## Poisson's ratio and transverse speed of sound of crystals that contain oxygen from calculation

For 10 crystals that contain oxygen, the Poisson's ratio and transverse speed of sound given in the table were obtained from SevenNet-0 calculations performed with SevenNet.

| crystal | structure | Poisson's ratio | transverse speed of sound (km/s) |
|---|---|---|---|
| AlAu2PbO4 | P-6m2 | 0.40 | 1.7 |
| SiPbO4 | F-43m | 0.40 | 1.9 |
| LuGaAg2O4 | C2/m | 0.38 | 2.1 |
| La3AlO6 | R-3 | 0.36 | 2.5 |
| BaCaTi4Pb2O12 | Amm2 | 0.23 | 2.6 |
| ScTaO4 | C2/m | 0.35 | 2.9 |
| LaTaSi2O8 | I-4m2 | 0.35 | 3.2 |
| Hf2GeSnO8 | Pmmn | 0.29 | 3.4 |
| Zn2Al3GaO8 | Cm | 0.35 | 3.5 |
| Li8TiGeO8 | Amm2 | 0.28 | 3.8 |

The highest transverse speed of sound in the table is found for Li8TiGeO8, at 3.8 km/s, and the lowest for AlAu2PbO4, at 1.7 km/s. A lower transverse speed of sound is mostly found in crystals whose Poisson's ratio is higher. For Zn2Al3GaO8 and BaCaTi4Pb2O12 the tendency does not hold. With 0.35, the Poisson's ratio of Zn2Al3GaO8 is higher than the 0.23 of BaCaTi4Pb2O12, yet its transverse speed of sound, 3.5 km/s, is higher than 2.6 km/s.